**The minimum direct gaps of crystals of three elements from calculations**

For 15 crystals of three elements, we compute the minimum direct gaps with PBEsol, using GPAW 26.7.0, and collect the results in the table below. For the geometry, we rely on a prior relaxation with r2SCAN+rVV10. The mean atomic mass does not come from the calculations. It follows directly from the chemical formula.

| crystal | minimum direct gap (eV) | mean atomic mass (u) |
|---|---|---|
| AlB2N3 (C2/m) | 2.9 | 15 |
| GaBN2 (P-6m2) | 2.5 | 27 |
| ZnSnO2 (P4mm) | 1.8 | 54 |
| AlGa2N3 (Fmm2) | 1.8 | 35 |
| GeSnO2 (P4mm) | 1.7 | 56 |
| SnPS3 (R-3) | 1.6 | 49 |
| Ge3PbS4 (Pm) | 1.2 | 69 |
| Ge4Se3S (Pm) | 0.9 | 70 |
| SnPbTe2 (Amm2) | 0.6 | 145 |
| Ge2Bi2Te5 (P-3m1) | 0.6 | 133 |
| Ge2TeSe (Pmn2_1) | 0.6 | 88 |
| HfPdS4 (P2/m) | 0.5 | 69 |
| Ge2TeSe (P2_1/m) | 0.5 | 88 |
| W3Te4Se2 (P3m1) | 0.4 | 136 |
| Pb2TeSe (Pmn2_1) | 0.4 | 155 |

The mean minimum direct gap is 2.4 eV for the 3 crystals that contain nitrogen, compared with 0.9 eV for the rest of the table. Crystals with a higher mean atomic mass tend to have a smaller minimum direct gap. The trend breaks for SnPbTe2 and HfPdS4. Although the mean atomic mass of SnPbTe2 is higher (145 u, compared with 69 u for HfPdS4), the minimum direct gap of SnPbTe2 is larger (0.6 eV, compared with 0.5 eV).